Computed elastic constant C12, volume per atom and density for a set of crystals that contain magnesium

The table below lists the elastic constant C12, volume per atom and density of 7 crystals that contain magnesium. All values were calculated with MEAM using LAMMPS.

\begin{tabular}{lrrr}
\hline
crystal & C12 (GPa) & volume per atom (Å³) & density (g/cm³) \\
\hline
Li7Mg (Im-3m) & 7.6 & 20.697 & 0.731 \\
MgAl (R-3m) & 32.3 & 19.884 & 2.142 \\
MgAl7 (R-3m) & 50.7 & 17.300 & 2.558 \\
LiMg7 (Im-3m) & 29.0 & 22.455 & 1.637 \\
Li3Mg5 (Im-3m) & 15.0 & 21.120 & 1.399 \\
YMg (CsCl type) & 35.0 & 26.609 & 3.532 \\
LiMg2 (P-3m1) & 23.7 & 22.342 & 1.376 \\
\hline
\end{tabular}

Of all the crystals listed, MgAl7 has the highest elastic constant C12, at 50.7 GPa. The lowest elastic constant C12 belongs to Li7Mg, at 7.6 GPa. If we compare the density with the elastic constant C12, we see a general tendency for a higher density to come with a higher elastic constant C12. Li3Mg5 and LiMg2 are one example that goes against this tendency. Li3Mg5 has the higher density (1.399 g/cm³ against 1.376 g/cm³), but its elastic constant C12 is lower: 15.0 GPa against 23.7 GPa. The 4 crystals that contain lithium have a mean elastic constant C12 of 18.8 GPa, while the others average 39.3 GPa.